Listed below are the formation energy and density of 14 crystals of space group Cm, as calculated in UPET with PET-OMat-S.

```json
[
  {"crystal": "Li2Pd7Pt7", "formation energy (eV/atom)": -0.2321, "density (g/cm³)": 14.69},
  {"crystal": "Ta2Nb2AsP3", "formation energy (eV/atom)": -0.8575, "density (g/cm³)": 9.03},
  {"crystal": "GaAuHg2Se3S", "formation energy (eV/atom)": -0.2599, "density (g/cm³)": 7.18},
  {"crystal": "SiGeSn2N4", "formation energy (eV/atom)": -0.2202, "density (g/cm³)": 5.99},
  {"crystal": "Zn4Al5Au", "formation energy (eV/atom)": 0.0000, "density (g/cm³)": 5.60},
  {"crystal": "Cd6Te5Se", "formation energy (eV/atom)": -0.4814, "density (g/cm³)": 5.47},
  {"crystal": "Cd3Te2Se", "formation energy (eV/atom)": -0.5053, "density (g/cm³)": 5.44},
  {"crystal": "Ga4In2As5N", "formation energy (eV/atom)": -0.1605, "density (g/cm³)": 5.36},
  {"crystal": "Ga3As2P", "formation energy (eV/atom)": -0.3549, "density (g/cm³)": 4.74},
  {"crystal": "Ga2AsP", "formation energy (eV/atom)": -0.3673, "density (g/cm³)": 4.57},
  {"crystal": "SiGe2PbS5", "formation energy (eV/atom)": -0.2762, "density (g/cm³)": 4.33},
  {"crystal": "Si4SnC5", "formation energy (eV/atom)": -0.0076, "density (g/cm³)": 4.21},
  {"crystal": "SiGe2C3", "formation energy (eV/atom)": 0.4351, "density (g/cm³)": 4.19},
  {"crystal": "Al2Ga2AsP3", "formation energy (eV/atom)": -0.4940, "density (g/cm³)": 3.48}
]
```

Among these crystals, the density is highest for Li2Pd7Pt7 (14.69 g/cm³) and lowest for Al2Ga2AsP3 (3.48 g/cm³). No clear connection between the formation energy and the density can be discerned in these data.